Copper interstitials, calculated defect formation energy and maximum gap near the Fermi level

Table lists 9 copper interstitials with defect formation energy and maximum gap near the Fermi level, calculated with PBE in SIESTA 5.4.2.

| crystal | crystal structure | defect | defect formation energy (eV) | max. gap near the Fermi level (eV) |
|---|---|---|---|---|
| AlInP2 | P-4m2 | Cu interstitial, cell of 33 atoms | 1.94 | 1.15 |
| Al4As3P | Amm2 | Cu interstitial, cell of 33 atoms | 2.02 | 1.23 |
| Fe2BiSbO6 | R3 | Cu interstitial, cell of 31 atoms | 2.14 | 0.80 |
| LaCuSeO | P4/nmm | Cu interstitial, cell of 33 atoms | 3.02 | 1.28 |
| Y2SeO2 | P-3m1 | Cu interstitial, cell of 31 atoms | 3.29 | 1.69 |
| Li16Nb2N8O | R-3 | Cu interstitial, cell of 28 atoms | 3.86 | 2.24 |
| MgO | wurtzite | Cu interstitial, cell of 37 atoms | 5.13 | 1.86 |
| ZrHfGe2O8 | I-4 | Cu interstitial, cell of 25 atoms | 5.34 | 1.36 |
| ZrHf3O8 | I-42m | Cu interstitial, cell of 25 atoms | 5.39 | 2.45 |

The Cu interstitial in ZrHf3O8 has the largest maximum gap near the Fermi level in the table, 2.45 eV. The Cu interstitial in Fe2BiSbO6 has the smallest, 0.80 eV. In most rows a larger maximum gap near the Fermi level goes with a higher defect formation energy. The Cu interstitial in Li16Nb2N8O and the Cu interstitial in ZrHfGe2O8 go against the trend. Maximum gap near the Fermi level: 2.24 eV and 1.36 eV. Defect formation energy: 3.86 eV and 5.34 eV, so the defect formation energy of the Cu interstitial in Li16Nb2N8O is lower.